## A table of lattice parameter c and Debye temperature for crystals of space group P31m

This table gives calculated lattice parameter c and Debye temperature for 7 crystals of space group P31m. The calculations used PBEsol and were run in GPAW 26.7.0.

| crystal | c (Å) | elastic Debye temperature (K) |
|---|---|---|
| Si6Ge5C | 6.21 | 496.54 |
| Al6SbAs3P2 | 6.59 | 386.61 |
| Al2GaAg3S6 | 6.76 | 330.95 |
| Zn6TeS5 | 6.34 | 320.00 |
| Ga6SbAs5 | 6.69 | 310.04 |
| AlGa2Ag3S6 | 6.76 | 308.07 |
| Hg6TeS5 | 6.93 | 154.84 |

Where the Debye temperature is higher, the lattice parameter c is usually smaller. Al2GaAg3S6 and Ga6SbAs5 are an exception. Al2GaAg3S6 has a higher Debye temperature than Ga6SbAs5 (330.95 K and 310.04 K), but a larger lattice parameter c (6.76 Å and 6.69 Å).